I calculated the elastic constant C11, Debye temperature and mean nearest-neighbour distance of 6 crystals of space group I4/mcm with PBE. The program used was the unnamed code. The results are collected in the table. Calculations of this kind do not show whether all of these crystals can be made. Some of them exist only on paper.

\begin{tabular}{lrrr}
\hline
crystal & C11 (GPa) & elastic Debye temperature (K) & mean nearest-neighbour distance (Å) \\
\hline
MnSi2 & 375.27 & 687.72 & 2.4103 \\
SrTiO3 & 299.29 & 603.52 & 2.1107 \\
KBa4P3O & 56.57 & 219.26 & 2.6767 \\
In2Pt & 132.44 & 206.61 & 2.8574 \\
KBa4Sb3O & 47.55 & 182.80 & 2.8772 \\
KBa4Bi3O & 42.77 & 156.55 & 2.9295 \\
\hline
\end{tabular}

Crystals with a larger mean nearest-neighbour distance tend to have a lower Debye temperature. This is a general trend and not a strict rule. One exception can be seen when MnSi2 is compared with SrTiO3. MnSi2 has the larger mean nearest-neighbour distance, 2.4103 Å against 2.1107 Å. But its Debye temperature is higher, 687.72 K against 603.52 K. Among these crystals, the Debye temperature is highest for MnSi2, with 687.72 K. It is lowest for KBa4Bi3O, with 156.55 K. A mean Debye temperature of 186.20 K is found for the 3 crystals that contain potassium. The remaining crystals give a mean of 499.28 K.